For 8 crystals that contain oxygen, the following table gives the band gap and density as calculated with LDA in CP2K 2026.2. Unlike the other values, the mean atomic mass follows from the formula and requires no calculation.

\begin{tabular}{lrrrr}
\hline
crystal & structure & mean atomic mass (u) & band gap (eV) & density (g/cm³) \\
\hline
Zn3Sn5O8 & P4mm & 57.4 & 0.00 & 5.92 \\
SnO2 & P6\_3/mmc & 50.2 & 1.89 & 3.06 \\
RbGaO2 & Fd-3m & 46.8 & 2.53 & 4.36 \\
Cd2SiO4 & I4/mmm & 45.3 & 0.46 & 7.34 \\
CoO & rock salt & 37.5 & 0.00 & 7.08 \\
Zn2AsO5 & P-1 & 35.7 & 0.00 & 5.01 \\
TiCrO3 & R3c & 29.6 & 0.00 & 5.22 \\
TiO2 & P6\_3/mmc & 26.6 & 3.28 & 1.87 \\
\hline
\end{tabular}

On the whole, the band gap falls as the density rises, with some exceptions. Cd2SiO4 and Zn2AsO5 go against this tendency: Cd2SiO4 has the higher density (7.34 g/cm³ against 5.01 g/cm³), yet its band gap is larger (0.46 eV against 0.00 eV).